Table of density, volume per atom and formation energy for crystals that contain tin

The table below gives the density, volume per atom and formation energy of 8 crystals that contain tin, as calculated with r2SCAN in VASP. The mean atomic mass is listed for reference. It follows from the formula and is not a result of the calculations.

```json
[
  {"crystal": "HfSnS4", "structure": "P-4m2", "density (g/cm³)": 5.0, "volume per atom (Å³)": 23.33, "mean atomic mass (u)": 71, "formation energy (eV/atom)": -1.1353},
  {"crystal": "ZnAg2SnS4", "structure": "Pmn2_1", "density (g/cm³)": 4.8, "volume per atom (Å³)": 22.92, "mean atomic mass (u)": 66, "formation energy (eV/atom)": -0.4930},
  {"crystal": "Pd12Sn3Sb", "structure": "Pmm2", "density (g/cm³)": 11.3, "volume per atom (Å³)": 16.11, "mean atomic mass (u)": 110, "formation energy (eV/atom)": -0.4594},
  {"crystal": "CdAg2SnSe2S2", "structure": "P1", "density (g/cm³)": 5.2, "volume per atom (Å³)": 26.54, "mean atomic mass (u)": 84, "formation energy (eV/atom)": -0.3453},
  {"crystal": "HfCuSn", "structure": "P6_3mc", "density (g/cm³)": 10.9, "volume per atom (Å³)": 18.31, "mean atomic mass (u)": 120, "formation energy (eV/atom)": -0.2917},
  {"crystal": "Cu2AuSn", "structure": "P4/mmm", "density (g/cm³)": 11.7, "volume per atom (Å³)": 15.71, "mean atomic mass (u)": 111, "formation energy (eV/atom)": 0.0368},
  {"crystal": "GeSn2As4", "structure": "P2_1/m", "density (g/cm³)": 4.7, "volume per atom (Å³)": 30.69, "mean atomic mass (u)": 87, "formation energy (eV/atom)": 0.1682},
  {"crystal": "Si3Sn2C", "structure": "P321", "density (g/cm³)": 4.6, "volume per atom (Å³)": 20.09, "mean atomic mass (u)": 56, "formation energy (eV/atom)": 0.2299}
]
```

The largest volume per atom in the table is found for GeSn2As4 (30.69 Å³), and the smallest for Cu2AuSn (15.71 Å³). The volume per atom and the density broadly run in opposite directions: the crystals with a larger volume per atom mostly have a lower density.

Against this tendency, CdAg2SnSe2S2 has a larger volume per atom than Si3Sn2C (26.54 Å³ against 20.09 Å³) and still a higher density (5.2 g/cm³ against 4.6 g/cm³). That CdAg2SnSe2S2 is denser than Si3Sn2C, despite its larger volume per atom, follows from its heavier atoms: 84 u on average, compared with 56 u. Density equals mean atomic mass divided by volume per atom, and the difference in mass is the larger effect here.